Here we collect the formation energy and maximum atomic spin moment of 8 crystals that contain selenium. The values come from calculations with PBE+D3(BJ), run in GPAW 26.7.0.

| crystal | structure | formation energy (eV/atom) | max. spin moment of an atom (μB) |
|---|---|---|---|
| VPSe4 | P-6m2 | -0.2220 | 0.9 |
| V2Te3Se | P-3m1 | -0.3871 | 0.8 |
| VSnSe4 | C2/m | -0.4463 | 0.9 |
| V2Sn3Se2S8 | P3m1 | -0.5812 | 1.2 |
| VWSe3S | P3m1 | -0.7210 | 0.8 |
| ReMo3Se2S6 | P3m1 | -0.7853 | 0.3 |
| VSeS | P6_3mc | -0.8480 | 0.7 |
| Zr2VSnSe8 | P-3m1 | -0.8964 | 1.3 |

The formation energy and the maximum atomic spin moment appear unrelated in this table. The formation energy ranges from -0.8964 eV/atom for Zr2VSnSe8 to -0.2220 eV/atom for VPSe4. The mean formation energy is -0.7339 eV/atom for the 4 crystals that contain sulfur. It is -0.4879 eV/atom for the remaining ones.